Below are the longitudinal speed of sound, elastic constant C11 and maximum zone-centre phonon frequency without LO shift of 14 crystals of two elements, all computed with PET-OMat-S using UPET.

```
crystal,longitudinal speed of sound (km/s),C11 (GPa),"max. phonon at Γ, no LO shift (cm⁻¹)"
MoB2 (P6/mmm),8.1,572.41,855.15
AgRu3 (Cu3Au type),5.6,326.68,214.71
CoCu (R-3m),5.4,305.19,270.48
CoO (rock salt),6.4,259.19,281.34
Ni3Pd (Cu3Au type),5.5,255.43,264.39
Mn3Fe2 (I4/mmm),5.8,231.17,269.48
Co2Ag (I4/mmm),4.6,205.42,241.30
LaCu2 (P6/mmm),3.5,103.93,176.99
BaAl2 (cubic Laves),4.8,92.08,205.25
InTe (rock salt),3.3,74.17,67.06
AgSn3 (P-6m2),3.0,71.32,132.57
TiGa12 (Im-3),3.4,68.51,202.84
InBi (P4/nmm),2.5,58.38,128.80
Cd3Sb2 (Pn-3m),2.7,41.96,122.30
```

In most cases, a crystal with a higher maximum zone-centre phonon frequency without LO shift also has a higher longitudinal speed of sound. One exception is CoCu compared with AgRu3: a higher maximum zone-centre phonon frequency without LO shift (270.48 cm⁻¹ against 214.71 cm⁻¹), but a lower longitudinal speed of sound (5.4 km/s against 5.6 km/s). The highest maximum zone-centre phonon frequency without LO shift belongs to MoB2 at 855.15 cm⁻¹, the lowest maximum zone-centre phonon frequency without LO shift to InTe at 67.06 cm⁻¹.